Calculated maximum gap near the Fermi level and substitution energy of gallium-doped crystals

Using r2SCAN as implemented in VASP 6.6.1, we computed the maximum gap near the Fermi level and substitution energy of 13 gallium-doped crystals. The table below summarizes these values.

```
crystal	crystal structure	defect	max. gap near the Fermi level (eV)	substitution energy (eV)
Na2MgC2O6	R-3	Ga-doped, cell of 44 atoms	5.06	3.268
Si3GeO8	Cmmm	Ga-doped, cell of 24 atoms	4.61	4.629
Sr2TaAlO6	Fm-3m	Ga-doped, cell of 40 atoms	4.21	3.407
Sr2SnS4	Ama2	Ga-doped, cell of 28 atoms	2.99	0.807
MnSiN2	Pna2_1	Ga-doped, cell of 32 atoms	2.27	2.900
ZnBeTe2	I-42d	Ga-doped, cell of 32 atoms	1.18	1.354
CuSbS2	Pnma	Ga-doped, cell of 32 atoms	0.94	-0.626
Ag2GeS3	Cmc2_1	Ga-doped, cell of 36 atoms	0.93	-0.497
Cu2O	Pn-3m	Ga-doped, cell of 24 atoms	0.71	0.162
ZnCdSeS	R3m	Ga-doped, cell of 32 atoms	0.66	1.308
ZnAg2GeTe4	I-4	Ga-doped, cell of 32 atoms	0.46	-0.580
ZnSnAs2	I-42d	Ga-doped, cell of 32 atoms	0.41	-0.070
SiGe3	P-6m2	Ga-doped, cell of 32 atoms	0.30	0.116
```

Crystals with a larger maximum gap near the Fermi level tend to have a higher substitution energy as well. An exception is Ga-doped CuSbS2: its maximum gap near the Fermi level is larger than that of Ga-doped SiGe3 (0.94 eV against 0.30 eV), yet its substitution energy is lower (-0.626 eV against 0.116 eV). The defects studied carry no charge, and their energies are for atoms exchanged with the pure elements.